## The ionisation energy and electron affinity of films that contain antimony from calculation

Below are the ionisation energy and electron affinity of 15 films that contain antimony, obtained from HSE06 calculations in VASP. Before these calculations, the geometries were relaxed with r2SCAN.

| crystal | crystal structure | film | ionisation energy (eV) | electron affinity (eV) |
|---|---|---|---|---|
| LiSbO3(11-20) | R-3 | 10.4 Å | 8.54 | 4.606 |
| Al4SbAsP2(11-20) | R3m | 8.1 Å | 5.57 | 3.988 |
| Al2SbAs(11-20) | P3m1 | 8.4 Å | 5.56 | 3.563 |
| Al3SbAs2(11-20) | P3m1 | 8.3 Å | 5.55 | 3.953 |
| Al4Sb3As(11-20) | R3m | 10.7 Å | 5.37 | 4.172 |
| AgSbSe(010) | Pnma | 4.3 Å | 5.30 | 4.494 |
| Al2InSb3(100) | I-4m2 | 8.9 Å | 5.15 | 3.796 |
| AlGa4Sb5(100) | Imm2 | 6.5 Å | 5.07 | 4.466 |
| AlIn2Sb3(100) | I-4m2 | 9.1 Å | 5.03 | 3.676 |
| GaInSb2(100) | Pmn2_1 | 8.9 Å | 4.96 | 3.699 |
| CdSb(010) | Pbca | 4.1 Å | 4.87 | 3.362 |
| NaCdSb(010) | Pnma | 11.8 Å | 4.25 | 3.476 |
| CaZrNi2Sb2(11-20) | R3m | 8.7 Å | 3.95 | 3.287 |
| NaSb(001) | P2_1/c | 16.4 Å | 3.82 | 2.512 |
| SrCaSb(100) | I4/mmm | 9.7 Å | 2.65 | 2.313 |

Crystals with a larger electron affinity tend to have a higher ionisation energy as well. The trend does not hold for AlGa4Sb5(100) relative to Al2SbAs(11-20). The electron affinity is larger for AlGa4Sb5(100) (4.466 eV) than for Al2SbAs(11-20) (3.563 eV), while the ionisation energy is lower for AlGa4Sb5(100) (5.07 eV) than for Al2SbAs(11-20) (5.56 eV).